Here we have 9 crystals that contain palladium, and for each one the linear thermal expansion coefficient at 300 K, elastic constant C13 and transverse speed of sound were calculated with PET-OMAD-S, using UPET.

| crystal | structure | linear thermal expansion at 300 K (×10⁻⁶/K) | C13 (GPa) | transverse speed of sound (km/s) |
|---|---|---|---|---|
| CoPdO2 | R-3m | 5.85 | 146.87 | 3.3 |
| MgPdF6 | R-3 | 24.36 | 31.06 | 2.7 |
| LiPd | WC type | 13.62 | 35.12 | 2.4 |
| ZnPdF6 | R-3 | 21.91 | 34.86 | 2.4 |
| PdO | P4_2/mmc | 5.68 | 163.25 | 2.0 |
| PdSb | NiAs type | 12.38 | 90.37 | 1.8 |
| PdS | P4_2/mmc | 8.73 | 112.74 | 1.7 |
| BaPdAs | P-6m2 | 16.87 | 34.79 | 1.6 |
| Hg2Pd | P4/mmm | 13.13 | 72.17 | 1.4 |

- If you run down the column, MgPdF6 has the largest linear thermal expansion coefficient at 300 K at 24.36 ×10⁻⁶/K, and PdO has the smallest at 5.68 ×10⁻⁶/K.
- On the whole, the larger the linear thermal expansion coefficient at 300 K, the lower the elastic constant C13, as a rule rather than without fail.
- An exception is ZnPdF6: its linear thermal expansion coefficient at 300 K is larger than that of BaPdAs (21.91 ×10⁻⁶/K against 16.87 ×10⁻⁶/K), yet its elastic constant C13 is higher (34.86 GPa against 34.79 GPa).